Below are band gaps for 10 crystals that contain arsenic. The values were computed with PBEsol+SOC, using GPAW 26.7.0. The crystal structures were relaxed beforehand with PBEsol. Mean atomic mass is fixed by the formula and is not a calculated quantity.

```
crystal	structure	band gap (eV)	mean atomic mass (u)
In3AsPN	P3m1	0.0	77.39
CdSnAs2	R-3m	0.0	95.24
Ga2InAs3	Imm2	0.0	79.84
Cs2YAsSe	P-6m2	0.0	101.72
Ga3InAs3P	Pm	0.3	72.47
KSnAs	P6_3mc	0.3	77.58
AlGaAsP	Pmm2	1.0	50.65
Al3GaAs2P2	Pm	1.1	45.31
Al5GaAs6	Pmm2	1.2	54.51
RbCaAs	P4/nmm	1.3	66.82
```

Crystals that contain aluminium (3 of them) average 1.1 eV in band gap. The remaining crystals average 0.3 eV. The table shows a tendency toward a lower mean atomic mass in crystals with a larger band gap. Against the tendency: band gap 1.3 eV for RbCaAs and 1.0 eV for AlGaAsP, mean atomic mass 66.82 u and 50.65 u. The mean atomic mass of RbCaAs is thus higher despite its larger band gap.